We calculated the Fermi velocity and density of states near the Fermi level of 6 crystals that contain germanium with AM05, using Elk. The table collects the results. Structure relaxation was done separately, with PBE. Unlike the other columns, the mean atomic mass is taken from the formula alone.

```
crystal,structure,mean atomic mass (u),mean Fermi velocity (×10⁵ m/s),DOS within 0.2 eV of the Fermi level (states/eV per atom)
GePb,zinc blende,140,7.92,0.2
AlNi2Ge,Heusler,54,7.09,0.3
ScGe,Cmcm,59,4.45,0.5
MnNi2Ge,Heusler,61,4.04,0.7
TaGe,zinc blende,127,3.62,0.9
Ni2RuGe,Heusler,73,1.64,1.4
```

The order by Fermi velocity is the order by density of states near the Fermi level read backwards, row for row. The Fermi velocity ranges from 1.64 ×10⁵ m/s for Ni2RuGe up to 7.92 ×10⁵ m/s for GePb.